Crystals that contain sulfur: volume per atom and band gap

Here we collect the volume per atom and band gap of 7 crystals that contain sulfur. The values come from calculations with r2SCAN+rVV10, run in the unnamed plane-wave code. Unlike the other columns, the mean atomic mass is not computed. It is fixed by the formula.

| crystal | structure | mean atomic mass (u) | volume per atom (Å³) | band gap (eV) |
|---|---|---|---|---|
| Bi4TeSO4 | Cmmm | 106.0 | 18.9 | 0.605 |
| HfPtSe2S2 | P2/m | 99.3 | 22.4 | 0.735 |
| InS | R3m | 73.4 | 26.3 | 1.208 |
| Ge2SeS | P2_1/c | 64.1 | 22.5 | 1.128 |
| GeSb2S4 | I-4m2 | 63.5 | 22.7 | 0.000 |
| Ga2SeS | P-6m2 | 62.6 | 23.1 | 1.649 |
| LiYS2 | I-42d | 40.0 | 25.1 | 3.251 |

InS has the largest volume per atom in the table, 26.3 Å³. Bi4TeSO4 has the smallest, 18.9 Å³. The volume per atom and the band gap tend to rise together. A larger volume per atom usually goes with a larger band gap. GeSb2S4 and HfPtSe2S2 go against this trend. GeSb2S4 has the larger volume per atom of the two, 22.7 Å³ against 22.4 Å³. Yet its band gap is smaller: 0.000 eV against 0.735 eV.